## The net spin moment per atom and density of states near the Fermi level of crystals that contain cobalt

This table contains the net spin moment per atom and density of states near the Fermi level of 17 crystals that contain cobalt. All values were obtained from calculations with LDA (VWN) in FLEUR. The calculations were performed on crystal structures that had first been relaxed with r2SCAN.

| crystal | net moment per atom (μB) | DOS within 0.2 eV of the Fermi level (states/eV per atom) |
|---|---|---|
| CoPt2RuSi4 (Pm) | 0.000 | 0.298 |
| MnCo2Ge (Heusler) | 1.248 | 0.341 |
| AlFeCo2 (Heusler) | 1.214 | 0.347 |
| CoAu3Sn4 (P2/m) | 0.024 | 0.575 |
| CrCo2Ge (Heusler) | 0.992 | 0.724 |
| TiCo2Ge (Heusler) | 0.400 | 0.805 |
| CoCu2Sn (Heusler) | 0.193 | 0.841 |
| CdCo2Ge (Heusler) | 0.057 | 0.905 |
| Co6NiPt (Pmm2) | 1.344 | 0.982 |
| Co6NiPd (Pmm2) | 1.352 | 1.018 |
| Co3Au3Sn2 (R-3m) | 0.445 | 1.042 |
| Co6NiRh (Pmm2) | 1.353 | 1.061 |
| Co6NiRu (Pmm2) | 1.197 | 1.192 |
| CdCoO2 (P4/mmm) | 0.748 | 1.198 |
| MnCoPd6 (P4/mmm) | 0.934 | 1.313 |
| MnCoPt6 (P4/mmm) | 0.891 | 1.375 |
| Ti3Co4 (I4/mmm) | 0.695 | 1.409 |

No clear connection between the density of states near the Fermi level and the net spin moment per atom can be discerned in these data. The density of states near the Fermi level ranges from 0.298 states/eV per atom for CoPt2RuSi4 to 1.409 states/eV per atom for Ti3Co4. In density of states near the Fermi level, Co3Au3Sn2 and Co6NiRh are almost equal, at 1.042 states/eV per atom and 1.061 states/eV per atom. In net spin moment per atom, by contrast, they differ distinctly, at 0.445 μB and 1.353 μB.